**Calculated density and volume per atom of crystals that contain aluminium**

This table gives the density and volume per atom of 15 crystals that contain aluminium. The figures were calculated, using PET-MAD-S 1.6 within UPET. The mean atomic mass in the table is not a calculated result. It follows directly from the chemical formula.

| crystal | density (g/cm³) | mean atomic mass (u) | volume per atom (Å³) |
|---|---|---|---|
| AlPt3 (I4/mcm) | 17.2 | 153.1 | 14.808 |
| Al3InSb4 (Amm2) | 4.6 | 85.4 | 30.804 |
| LaAl3Hg (I4mm) | 6.5 | 84.1 | 21.607 |
| AlCuMo2Se8 (P2) | 6.1 | 76.2 | 20.590 |
| Al3Ga2As5 (I-4m2) | 4.3 | 59.5 | 22.892 |
| AlGa4SbP4 (Cm) | 4.2 | 55.2 | 21.776 |
| Al2SbP (Cm) | 3.5 | 51.7 | 24.632 |
| YAl2 (cubic Laves) | 3.9 | 47.6 | 20.279 |
| AlGa2P3 (Imm2) | 3.5 | 43.2 | 20.340 |
| Al5In (P2/m) | 3.9 | 41.6 | 17.549 |
| Sc2AlInN4 (Imma) | 5.5 | 36.0 | 10.920 |
| Rb2NaAlF6 (Fm-3m) | 3.9 | 33.5 | 14.148 |
| GaAlN2 (C2/m) | 5.9 | 31.2 | 8.796 |
| Al2BN3 (P6_3mc) | 3.3 | 17.8 | 8.952 |
| AlB3N4 (P3m1) | 3.4 | 14.4 | 7.018 |

The volume per atom and the mean atomic mass tend to rise together: a larger volume per atom mostly goes with a higher mean atomic mass. The trend does not hold for Al2SbP and AlPt3. Although the volume per atom of Al2SbP is larger (24.632 Å³ against 14.808 Å³), its mean atomic mass of 51.7 u is lower than the 153.1 u of AlPt3. Of the crystals listed, Al3InSb4 has the largest volume per atom (30.804 Å³) and AlB3N4 the smallest (7.018 Å³).